**Computed density of states near the Fermi level, product of resistivity and mean free path, density and basal-plane Drude plasma energy for a set of crystals of space group P-6m2**

Listed in this table are 14 crystals of space group P-6m2, together with their density of states near the Fermi level, product of resistivity and mean free path, density and basal-plane Drude plasma energy. All values were calculated with r2SCAN using the unnamed code.

```
crystal   DOS within 0.2 eV of the Fermi level (states/eV per atom)  resistivity × mean free path (×10⁻¹⁶ Ω m²)  density (g/cm³)  basal-plane Drude plasma energy (eV)
Cu3Pt                                                          0.34                                         7.9            12.58                                 8.039
RhRu5                                                          0.87                                         5.0            12.44                                 8.196
Ru5Mo                                                          0.90                                         5.6            12.02                                 7.533
CuRu5                                                          0.82                                         6.1            11.82                                 7.521
TiTa2CN2                                                       0.69                                         8.9            11.66                                 4.869
TiTaCu2                                                        0.97                                         9.3             9.99                                 4.319
HfTiN2                                                         0.27                                        15.2             9.97                                 3.234
InCuAg2                                                        0.26                                        10.6             9.35                                 7.294
Nb2MoN3                                                        0.37                                        12.4             8.45                                 4.349
Cu2AgSb                                                        0.44                                         8.5             8.31                                 7.369
Mo2PN                                                          0.57                                         9.7             8.12                                 4.306
TaNbGe2                                                        0.85                                        11.4             7.95                                 3.936
TiNbCu2                                                        0.98                                         9.7             7.58                                 4.621
AlCu3                                                          0.20                                        10.8             7.33                                 6.314
```

A tendency is apparent: the product of resistivity and mean free path is mostly smaller in those crystals where the basal-plane Drude plasma energy is higher. The tendency does not hold for AlCu3 and TiTaCu2. With a basal-plane Drude plasma energy of 6.314 eV, AlCu3 lies above TiTaCu2 at 4.319 eV, yet the product of resistivity and mean free path of AlCu3 is larger, with 10.8 ×10⁻¹⁶ Ω m² against 9.3 ×10⁻¹⁶ Ω m². At the upper end of the range in product of resistivity and mean free path stands HfTiN2, with 15.2 ×10⁻¹⁶ Ω m². At the lower end stands RhRu5, with 5.0 ×10⁻¹⁶ Ω m².